Calculation record: formation energy, density and lattice parameter a of crystals of space group P4mm that contain nitrogen

For 11 crystals of space group P4mm that contain nitrogen, the formation energy, density and lattice parameter a were calculated with PET-OMat-S, using UPET 0.3.1, and are listed below. The mean atomic mass requires no calculation. It is fixed by the formula.

```
crystal	formation energy (eV/atom)	mean atomic mass (u)	density (g/cm³)	a (Å)
ZrHfN2	-1.8144	74.4	10.39	3.2252
ZrNb5CN5	-1.0333	53.2	7.77	3.1635
LaMoN3	-0.9899	55.4	6.60	3.8862
Sr2TaGaN4	-0.8782	60.2	6.47	3.9358
Ta3Mo3N4	-0.7615	88.7	12.52	3.0551
Ta2CrWN2	-0.7536	104.3	14.53	3.0624
Nb2CrWN2	-0.6831	74.9	10.33	3.0872
V2CrWN2	-0.6653	61.0	9.62	2.9299
Ta3W3N4	-0.6568	115.0	16.08	3.0612
NbCr2MoN2	-0.4838	53.5	8.08	3.0053
TiRu2WN2	0.1338	77.0	10.60	3.0408
```

Crystals with a higher formation energy tend to have a smaller lattice parameter a. Sr2TaGaN4 and ZrHfN2 depart from this tendency. The formation energy of Sr2TaGaN4 is higher (−0.8782 eV/atom against −1.8144 eV/atom), but its lattice parameter a is larger (3.9358 Å against 3.2252 Å). The mean lattice parameter a is 3.0363 Å among the 5 crystals that contain tungsten and 3.3785 Å among the others. In the table, the lattice parameter a of Sr2TaGaN4 (3.9358 Å) is the largest, and that of V2CrWN2 (2.9299 Å) the smallest. In V2CrWN2 2.9299 Å, Nb2CrWN2 3.0872 Å, Ta2CrWN2 3.0624 Å, only one element changes, down its group, and the lattice parameter a changes direction along the way.